### Calculated band gap, mean nearest-neighbour distance and density for crystals that contain aluminium

For 9 crystals that contain aluminium, the band gap, mean nearest-neighbour distance and density were computed at the PBE+D4 level in VASP and are listed here.

```
crystal    structure  band gap (eV)  mean nearest-neighbour distance (Å)  density (g/cm³)
LaAl2BiO6        R32            2.7                                2.012              7.6
MgAlInO4         R3m            2.6                                1.947              4.8
AlIn3P4        P-43m            1.3                                2.441              4.3
Al2SeS        P6_3mc            1.2                                2.381              3.0
AlSb        wurtzite            1.0                                2.662              4.2
AlInSbAs        Pmm2            0.2                                2.582              4.9
AlIn2Sb3        P3m1            0.1                                2.742              5.2
AlSb       NiAs type            0.0                                2.843              5.4
LiAl           Fd-3m            0.0                                2.722              1.8
```

On the whole, the mean nearest-neighbour distance tended to be smaller where the band gap was larger. An exception to this was found in LaAl2BiO6 compared with MgAlInO4: 2.7 eV against 2.6 eV for the band gap, which is larger for LaAl2BiO6, but 2.012 Å against 1.947 Å for the mean nearest-neighbour distance, which is larger for LaAl2BiO6. The mean band gap was 0.3 eV among the 4 crystals that contain antimony and 1.6 eV among the rest. Calculations of this kind do not show whether all of these crystals can be made, and some of them exist only on paper.